Below are 7 point defects in crystals that contain tungsten with their substitution energy, maximum atomic spin moment and density of states near the Fermi level. The values come from PBE+D3(BJ) calculations run in the unnamed plane-wave code.

| crystal | crystal structure | defect | substitution energy (eV) | max. spin moment of an atom (μB) | DOS within 0.4 eV of the Fermi level (states/eV per atom) |
|---|---|---|---|---|---|
| NbWTeSe3 | P3m1 | V-doped, cell of 24 atoms | 0.27 | 1.121 | 0.39 |
| NbVW2S8 | Pmm2 | P-doped, cell of 24 atoms | 1.84 | 0.713 | 0.42 |
| NbWSeS3 | P3m1 | Cr-doped, cell of 24 atoms | 0.93 | 1.319 | 0.30 |
| VWSeS3 | P3m1 | As-doped, cell of 24 atoms | 1.58 | 0.586 | 0.48 |
| VWS4 | P-6m2 | Sb-doped, cell of 24 atoms | 5.43 | 0.604 | 0.43 |
| TaWSe3S | P3m1 | V-doped, cell of 24 atoms | 0.45 | 0.903 | 0.35 |
| VWO4 | P-6m2 | As-doped, cell of 24 atoms | 4.44 | 0.419 | 0.37 |

Crystals with a larger maximum atomic spin moment tend to have a lower substitution energy. Not every crystal fits. P-doped NbVW2S8 has the larger maximum atomic spin moment (0.713 μB, against 0.586 μB for As-doped VWSeS3) but the higher substitution energy (1.84 eV, against 1.58 eV). The 4 crystals that contain vanadium have a mean maximum atomic spin moment of 0.581 μB. For the others, the mean is 1.114 μB. The defects carry no charge. Atoms removed or added are exchanged with the pure elements.